Calculated density, volume per atom, maximum zone-centre phonon frequency without LO shift and Debye temperature of crystals that contain cadmium

For 18 crystals that contain cadmium, the table gives density, volume per atom, maximum zone-centre phonon frequency without LO shift and Debye temperature as calculated with PET-MAD-S 1.6 in UPET.

| crystal | structure | density (g/cm³) | volume per atom (Å³) | max. phonon at Γ, no LO shift (cm⁻¹) | elastic Debye temperature (K) |
|---|---|---|---|---|---|
| Cd4HgTe5 | P3m1 | 6.06 | 35.30 | 159 | 151.8 |
| Cd5Te4Se | I-4 | 5.64 | 33.88 | 165 | 156.8 |
| CdSb4 | P2_1/c | 6.09 | 32.68 | 171 | 145.1 |
| Cd4HgSe5 | I-4m2 | 5.98 | 29.04 | 191 | 170.4 |
| Na6ZnCd2 | C2/m | 2.77 | 28.51 | 195 | 170.5 |
| Cd2AsCl | P3m1 | 4.74 | 29.37 | 222 | 160.2 |
| SrCdSi | P-6m2 | 4.71 | 26.82 | 266 | 282.8 |
| Cd2HgTeS2 | P3m1 | 5.96 | 28.66 | 279 | 173.1 |
| Cd4PbS5 | I4/mmm | 6.30 | 21.54 | 285 | 272.8 |
| CdS | wurtzite | 4.73 | 25.35 | 301 | 203.2 |
| Mg3CdSeS3 | Amm2 | 3.09 | 24.18 | 335 | 286.4 |
| MgCd3Se2S2 | P3m1 | 4.60 | 26.35 | 359 | 215.1 |
| Cd2Ge2AsP3 | C2 | 4.83 | 23.14 | 365 | 305.8 |
| CdPdP4 | Pc | 5.18 | 18.29 | 456 | 311.5 |
| Cd2Si2AsP3 | C2 | 4.26 | 21.88 | 467 | 354.1 |
| CdGeCS | Pmm2 | 5.31 | 17.91 | 709 | 343.4 |
| CdMoSiO6 | P312 | 5.49 | 11.17 | 799 | 476.0 |
| Cs2CdPbH6 | Fm-3m | 5.64 | 17.40 | 940 | 235.3 |

At 476.0 K, the Debye temperature of CdMoSiO6 is the highest in the table. At 145.1 K, that of CdSb4 is the lowest. A larger volume per atom tends to go with a lower Debye temperature. Exceptions exist. For Cd2Ge2AsP3, the volume per atom is 23.14 Å³ and the Debye temperature 305.8 K, for Cs2CdPbH6 they are 17.40 Å³ and 235.3 K, so the volume per atom of Cd2Ge2AsP3 is larger while its Debye temperature is higher. The 3 crystals that contain silicon have a mean Debye temperature of 371.0 K, the others one of 220.1 K.